The table below collects the band gaps for 16 crystals that contain yttrium, computed with WC in FLEUR. Just so it's clear where the structures come from, they had been relaxed with r2SCAN beforehand, not with the method used for these values. The mean atomic mass column isn't a calculated result, since it simply follows from the formula.

| crystal | band gap (eV) | mean atomic mass (u) |
|---|---|---|
| YAl3O6 (R3) | 5.0 | 26.6 |
| Y2InCu (P4/mmm) | 0.0 | 89.0 |
| Y3CF5 (P-62m) | 1.2 | 41.5 |
| YAl4N5 (I4/m) | 2.4 | 26.7 |
| Li2YSbTe2Se2 (P2/m) | 0.6 | 79.7 |
| YNbCoAu (Amm2) | 0.0 | 109.4 |
| KYSn2O6 (Fm-3m) | 1.6 | 46.1 |
| YIr5 (P6/mmm) | 0.0 | 175.0 |
| YAl4Ni3 (Im-3m) | 0.0 | 46.6 |
| LaYAl2O6 (Imm2) | 4.0 | 37.8 |
| YRh2Ge2 (I4/mmm) | 0.0 | 88.0 |
| LaYAl2O6 (P4/mmm) | 3.1 | 37.8 |
| YInN2 (P4/mmm) | 0.0 | 57.9 |
| YCrO3 (Pnma) | 1.1 | 37.8 |
| Y2Sc2InN5 (C2/m) | 0.7 | 45.3 |
| YGa2InN4 (I-4) | 1.2 | 49.9 |

Similar mean atomic mass doesn't mean similar band gap, as YAl3O6 (26.6 u) and YAl4N5 (26.7 u) show with a band gap of 5.0 eV and 2.4 eV respectively. There's a trend here: go to a higher mean atomic mass and the band gap tends to be smaller.

Not every pair fits. With 79.7 u, Li2YSbTe2Se2 has a higher mean atomic mass than YAl4Ni3 (46.6 u), and still its band gap of 0.6 eV is larger than that of YAl4Ni3, 0.0 eV. Split the table into the 5 crystals that contain oxygen and the others, and the mean band gap is 3.0 eV for the first group and 0.6 eV for the second.

Band gaps from WC usually come out smaller than measured ones.